This table presents the maximum zone-centre phonon frequency without LO shift, elastic constant C12 and heat capacity at 300 K of 9 crystals that contain sulfur. The values were computed with PET-OMAD-S using UPET.

```
crystal    structure  max. phonon at Γ, no LO shift (cm⁻¹)  C12 (GPa)  isobaric heat capacity at 300 K (J/(K·mol of atoms))
BeS      zinc blende                                   573      63.28                                                 18.19
CoAsS          P2_13                                   390      57.33                                                 21.91
ZnS         wurtzite                                   337      56.33                                                 22.67
NaScS2          R-3m                                   338      29.25                                                 23.33
NiSbS          P2_13                                   292      64.32                                                 23.45
Bi2SO2         P-3m1                                   382      80.38                                                 23.65
Mg2SnS3        P-3m1                                   344      41.14                                                 23.89
CsLuS2          R-3m                                   256      23.98                                                 24.16
RbLaS2          R-3m                                   202      25.63                                                 24.79
```

The maximum zone-centre phonon frequency without LO shift is highest for BeS, with 573 cm⁻¹, and lowest for RbLaS2, with 202 cm⁻¹. As a rule, those crystals whose heat capacity at 300 K is higher have a maximum zone-centre phonon frequency without LO shift that is lower. Not every crystal fits. Bi2SO2 has a higher heat capacity at 300 K than ZnS (23.65 J/(K·mol of atoms) against 22.67 J/(K·mol of atoms)), but a higher maximum zone-centre phonon frequency without LO shift (382 cm⁻¹ against 337 cm⁻¹). The same irregularity appears in the comparison of Mg2SnS3 with NiSbS, where Mg2SnS3 combines the higher heat capacity at 300 K (23.89 J/(K·mol of atoms), against 23.45 J/(K·mol of atoms)) with a maximum zone-centre phonon frequency without LO shift that is higher (344 cm⁻¹, against 292 cm⁻¹).